For 19 crystals of two elements, the density and Fermi velocity were calculated with PW91, using GPAW 26.7.0. The results are given in the following table.

| crystal | structure | density (g/cm³) | mean Fermi velocity (×10⁵ m/s) |
|---|---|---|---|
| SiC | Pmma | 3.1 | 7.4 |
| LaSi2 | P6/mmm | 5.0 | 5.8 |
| Al2Pd | antifluorite | 5.1 | 10.5 |
| MnB2 | P6/mmm | 5.6 | 4.8 |
| GaSe | NiAs type | 5.8 | 8.0 |
| AlCd | R-3m | 5.8 | 12.8 |
| ZnSe | rock salt | 6.2 | 4.8 |
| LaTe | rock salt | 6.5 | 6.2 |
| SnAs | rock salt | 6.6 | 14.5 |
| TiCo | CsCl type | 6.7 | 3.3 |
| ZnCd | WC type | 7.7 | 12.3 |
| BiSe | rock salt | 8.2 | 9.5 |
| NiSb | rock salt | 8.2 | 8.6 |
| LuTe | NiAs type | 9.1 | 3.9 |
| HfGa2 | P6/mmm | 10.0 | 6.6 |
| TaSi | Cmmm | 10.9 | 8.1 |
| Ni3Pt | Cu3Au type | 12.6 | 2.4 |
| TaC | rock salt | 14.3 | 9.4 |
| YPt3 | Cu3Au type | 16.0 | 4.0 |

The values of the density and of the Fermi velocity appear unrelated in this table. A nearly equal density (6.6 g/cm³ for SnAs, 6.7 g/cm³ for TiCo) does not bring an equal Fermi velocity here: the values are 14.5 ×10⁵ m/s and 3.3 ×10⁵ m/s. Among these crystals the Fermi velocity is highest for SnAs (14.5 ×10⁵ m/s) and lowest for Ni3Pt (2.4 ×10⁵ m/s).